Crystals of space group P2/m that contain phosphorus: mean nearest-neighbour distance, lattice parameter c and formation energy

The table lists mean nearest-neighbour distance, lattice parameter c and formation energy for 6 crystals of space group P2/m that contain phosphorus, calculated with SevenNet-0 in SevenNet.

```
crystal     mean nearest-neighbour distance (Å)  c (Å)  formation energy (eV/atom)
MnCoAs2P2                                  2.30   5.76                       −0.41
NaLaCd4P4                                  2.70   7.53                       −0.51
MnCoP4                                     2.24   5.67                       −0.54
EuScMn4P4                                  2.37   6.58                       −0.77
Sr5SbP2O12                                 1.96   7.97                       −2.36
Y4P3F3                                     2.35   9.03                       −2.38
```

- The lattice parameter c ranges from 5.67 Å for MnCoP4 to 9.03 Å for Y4P3F3.
- The formation energy and the lattice parameter c tend to move in opposite directions across the table.
- Counterexample: MnCoAs2P2, formation energy −0.41 eV/atom, lattice parameter c 5.76 Å, against MnCoP4, formation energy −0.54 eV/atom, lattice parameter c 5.67 Å. The formation energy is higher for MnCoAs2P2, the lattice parameter c larger.